# Results for crystals of three elements: formation energy, elastic constant C12 and density

For 14 crystals of three elements, the table gives the formation energy, elastic constant C12 and density as we calculate them with PBEsol, using VASP 6.6.1.

\begin{tabular}{lrrrr}
\hline
crystal & structure & formation energy (eV/atom) & C12 (GPa) & density (g/cm³) \\
\hline
Zr2Mo3N5 & P-6m2 & -0.942 & 175 & 8.38 \\
SnSiO4 & I4\_1md & -2.170 & 12 & 5.81 \\
InAgSe2 & I-42d & -0.371 & 49 & 5.79 \\
TaNbNi2 & P4/mmm & -0.169 & 155 & 11.76 \\
Zr2HfC3 & I4/mmm & -0.964 & 149 & 8.74 \\
Li2CdSn & Heusler & -0.348 & 37 & 5.62 \\
Cs3I2Br & I4/mmm & -1.758 & 12 & 3.83 \\
MgZnO2 & P-4m2 & -2.091 & 71 & 4.26 \\
In5As2P3 & I-4m2 & -0.195 & 28 & 5.12 \\
Hf4C3N & Pm-3m & -1.325 & 109 & 13.23 \\
Cd2SeS & I-42d & -0.587 & 51 & 5.27 \\
Ni2CuSn & Heusler & -0.182 & 172 & 9.70 \\
HfMoC2 & P4/mmm & -0.462 & 247 & 11.19 \\
AlGaS5 & I-4 & -0.520 & -15 & 3.05 \\
\hline
\end{tabular}

As a tendency, the table pairs a higher elastic constant C12 with a higher density. MgZnO2 and SnSiO4 go against this tendency: MgZnO2 has the higher elastic constant C12 (71 GPa against 12 GPa), yet its density is lower, 4.26 g/cm³ against 5.81 g/cm³. Of all entries, HfMoC2 shows the highest elastic constant C12 (247 GPa) and AlGaS5 the lowest elastic constant C12 (-15 GPa).